The following table gives calculated band gaps for 13 crystals that contain lead. The calculations used HSEsol and were carried out in VASP 6.6.1. Before these calculations, all structures had been relaxed with PBEsol. The mean atomic mass follows from the formula, so it does not depend on the method used.

| crystal | structure | band gap (eV) | mean atomic mass (u) |
|---|---|---|---|
| HgSnPb3S5 | I4mm | 0.000 | 110.1 |
| CdSnPb3S5 | I4mm | 0.492 | 101.3 |
| HgPb2SeS2 | P3m1 | 0.662 | 126.3 |
| SnPb4Te5 | I4/mmm | 0.693 | 158.6 |
| ZnSnPb3S5 | I4mm | 0.812 | 96.6 |
| Pb6Te3SeS2 | P31m | 1.331 | 147.4 |
| ScPbSe2I | I-4m2 | 1.495 | 107.4 |
| VPb2AsO6 | Amm2 | 2.052 | 63.6 |
| TiPb2O4 | I4/mmm | 2.349 | 75.2 |
| SiGeSnPbO8 | P2 | 2.544 | 46.2 |
| BaTiPbO4 | I4mm | 2.749 | 65.2 |
| ZrTiPb2O6 | P4/mmm | 2.776 | 64.9 |
| Ba2ZrHf2TiPb2O12 | Fmmm | 4.044 | 68.9 |

The band gap spans a range from 0.000 eV for HgSnPb3S5 up to 4.044 eV for Ba2ZrHf2TiPb2O12. Sorting by mean atomic mass and by band gap gives broadly opposite orders, since crystals with a higher mean atomic mass tend to have a smaller band gap. When Pb6Te3SeS2 and CdSnPb3S5 are compared, the tendency is reversed: Pb6Te3SeS2 has the higher mean atomic mass, 147.4 u against 101.3 u, yet its band gap is larger, 1.331 eV against 0.492 eV.